**Calculated maximum shift of a host atom and gap between filled and empty levels of silicon interstitials in crystals that contain germanium**

For 8 silicon interstitials in crystals that contain germanium, the maximum shift of a host atom and gap between filled and empty levels were calculated with VASP 6.6.1 at the PBEsol level. The results are given in the table.

| crystal | crystal structure | defect | max. shift of a host atom (Å) | gap between filled and empty levels (eV) |
|---|---|---|---|---|
| Si7Ge | P3m1 | Si interstitial, cell of 33 atoms | 0.17 | 0.00 |
| Si5Ge6Sn | Pmm2 | Si interstitial, cell of 25 atoms | 0.23 | 0.00 |
| Mg6SiGe2 | Immm | Si interstitial, cell of 37 atoms | 0.12 | 0.00 |
| Si2GeN4 | P2_1/m | Si interstitial, cell of 29 atoms | 2.43 | 1.18 |
| Si3Ge3N8 | R3 | Si interstitial, cell of 29 atoms | 1.35 | 1.36 |
| SiGeO4 | P2_1 | Si interstitial, cell of 25 atoms | 2.16 | 1.57 |
| Zn4SiGeO8 | I-4 | Si interstitial, cell of 29 atoms | 1.50 | 2.11 |
| Si3GeO8 | C2 | Si interstitial, cell of 25 atoms | 1.90 | 2.49 |

The maximum shift of a host atom and the gap between filled and empty levels are found to rise together in most cases. Not every pair fits. For the Si interstitial in Si2GeN4 the maximum shift of a host atom is 2.43 Å and the gap between filled and empty levels is 1.18 eV. For the Si interstitial in Zn4SiGeO8 they are 1.50 Å and 2.11 eV. The gap between filled and empty levels of the Si interstitial in Si2GeN4 is smaller, although its maximum shift of a host atom is larger. The 3 crystals that contain oxygen have a mean gap between filled and empty levels of 2.06 eV, while the mean for the others is 0.51 eV.